Each of the 11 crystals of space group P2/c in the table has been treated with PBEsol in VASP 6.6.1, and the Poisson's ratio, lattice parameter c, bulk modulus and mean nearest-neighbour distance given there are the results of these calculations.

```
crystal,Poisson's ratio,c (Å),bulk modulus (GPa),mean nearest-neighbour distance (Å)
ZnWSe4,0.380,6.175,59.3,2.43
LiLuF4,0.375,5.198,91.5,1.96
YTaSe4,0.369,6.747,67.4,2.57
ZnWO4,0.340,4.927,159.3,1.88
YTaS4,0.336,6.443,80.8,2.44
ScNbO4,0.333,5.076,174.4,1.94
TaInO4,0.326,5.169,181.1,1.97
ScTaO4,0.322,5.104,183.7,1.96
TaGaO4,0.315,4.973,211.6,1.93
NbAlO4,0.310,4.866,211.0,1.89
ZnWS4,0.247,5.701,27.3,2.28
```

No crystal in the table exceeds TaGaO4 in bulk modulus (211.6 GPa), and none falls below ZnWS4 (27.3 GPa). Where the lattice parameter c is larger, the bulk modulus is usually lower. A comparison of ScTaO4 with ZnWO4 runs the other way. With 5.104 Å against 4.927 Å, the lattice parameter c of ScTaO4 is larger, while its bulk modulus, 183.7 GPa against 159.3 GPa, is higher. Along ZnWO4 159.3 GPa, ZnWS4 27.3 GPa, ZnWSe4 59.3 GPa, where only one element changes as one goes down its group, the bulk modulus follows no single direction.